## Titanium-doped crystals: maximum atomic spin moment and maximum gap near the Fermi level

The table below lists maximum atomic spin moment and maximum gap near the Fermi level for 10 titanium-doped crystals. These are calculated values, obtained with PBE using GPAW.

| crystal | crystal structure | defect | max. spin moment of an atom (μB) | max. gap near the Fermi level (eV) |
|---|---|---|---|---|
| LaNbO4 | I4_1/a | Ti-doped, cell of 24 atoms | 0.10 | 3.953 |
| Y2O3 | R-3c | Ti-doped, cell of 30 atoms | 0.70 | 3.521 |
| La2O3 | Ia-3 | Ti-doped, cell of 40 atoms | 0.69 | 3.086 |
| BN | wurtzite | Ti-doped, cell of 48 atoms | 0.68 | 3.054 |
| LuScB2O6 | R-3 | Ti-doped, cell of 40 atoms | 0.80 | 3.024 |
| Na3ScCl6 | P2_1/c | Ti-doped, cell of 40 atoms | 0.78 | 2.791 |
| KNbO3 | R3m | Ti-doped, cell of 35 atoms | 0.06 | 2.295 |
| Na3CaYSe4 | P-43m | Ti-doped, cell of 36 atoms | 0.78 | 1.653 |
| ScFeBi2O6 | R3 | Ti-doped, cell of 40 atoms | 3.79 | 1.097 |
| ScSb3Te4Se2 | – | Ti-doped, sheet, cell of 20 atoms | 0.63 | 0.681 |

The maximum gap near the Fermi level is largest for Ti-doped LaNbO4, with 3.953 eV, and smallest for Ti-doped ScSb3Te4Se2, with 0.681 eV. I could not see any consistent connection between the maximum atomic spin moments and the maximum gaps near the Fermi level in this set. If you take only the 4 crystals that contain scandium, their mean maximum gap near the Fermi level is 1.898 eV. For the others it is 2.927 eV.